**Minimum direct gaps of crystals of two elements**

The table lists the minimum direct gaps of 11 crystals of two elements, calculated with PBE+D4 in VASP 6.6.1. Structural relaxation was done separately, with PBEsol. The mean atomic mass follows directly from the formula and was not calculated.

| crystal | structure | minimum direct gap (eV) | mean atomic mass (u) |
|---|---|---|---|
| CO2 | P4_12_12 | 6.76 | 15 |
| SiO2 | P1 | 5.65 | 20 |
| AlN | rock salt | 5.62 | 20 |
| CsCl | CsCl type | 5.35 | 84 |
| CsCl | rock salt | 5.09 | 84 |
| Al2O3 | C2/m | 4.91 | 20 |
| Si3N4 | P31c | 4.72 | 20 |
| CsCl | P6_3/mmc | 4.54 | 84 |
| RbI | CsCl type | 3.84 | 106 |
| InS | Pnnm | 1.59 | 73 |
| Au2O3 | Fdd2 | 1.22 | 88 |

In most cases, the crystal with the higher mean atomic mass has the smaller minimum direct gap. CsCl (CsCl type) and Si3N4 go against this. CsCl (CsCl type) has the higher mean atomic mass (84 u against 20 u), yet its minimum direct gap is larger: 5.35 eV against 4.72 eV. Minimum direct gap: maximum 6.76 eV (CO2), minimum 1.22 eV (Au2O3).